### A computational survey of Debye temperature and density in crystals of four elements

The table lists the Debye temperature and density of 6 crystals of four elements, calculated at the LDA level with the unnamed plane-wave code.

```
crystal	structure	elastic Debye temperature (K)	density (g/cm³)
CaCoNiSi2	I-4m2	497.05	4.997
Sc2AlInN4	Pmmm	782.72	5.644
LaNbGe2O8	I-4m2	491.84	5.667
YSc2In2N5	Imm2	613.44	6.586
Sn2Pb2Se3S	I4/mmm	236.99	7.343
Ti4Fe8Sn3C	Pm-3m	467.18	8.709
```

With some exceptions, the crystals with a higher density show a lower Debye temperature. This tendency is not without exceptions. Although Sc2AlInN4 has the higher density (5.644 g/cm³ against 4.997 g/cm³ for CaCoNiSi2), its Debye temperature of 782.72 K is higher than that of CaCoNiSi2, 497.05 K. With density values of 5.644 g/cm³ and 5.667 g/cm³, Sc2AlInN4 and LaNbGe2O8 are nearly matched, yet their Debye temperature is 782.72 K and 491.84 K, respectively. Among the crystals considered, Sc2AlInN4 has the highest Debye temperature (782.72 K), while Sn2Pb2Se3S has the lowest (236.99 K).